## Results: electron affinity and ionisation energy for sheets that contain sulfur

I used VASP with HSE06 to calculate the electron affinity and ionisation energy of the 7 sheets that contain sulfur in this table. Structure relaxation was done earlier, with PBE.

\begin{tabular}{lrr}
\hline
crystal & electron affinity (eV) & ionisation energy (eV) \\
\hline
As4Se3S3 & 4.660 & 5.85 \\
Bi4Se3S3 & 5.129 & 6.58 \\
WSeS & 3.619 & 5.74 \\
GaInSeS & 4.301 & 6.51 \\
TaSbS4 & 5.488 & 5.57 \\
BiSbS3 & 5.051 & 6.33 \\
Sb4Se3S3 & 4.983 & 5.93 \\
\hline
\end{tabular}

Set side by side, the electron affinities and ionisation energies of these crystals show no clear pattern. I split the table: the 3 crystals that contain antimony average 5.174 eV in electron affinity, the remaining ones 4.427 eV. I get the largest electron affinity for TaSbS4, at 5.488 eV, and the smallest electron affinity for WSeS, at 3.619 eV.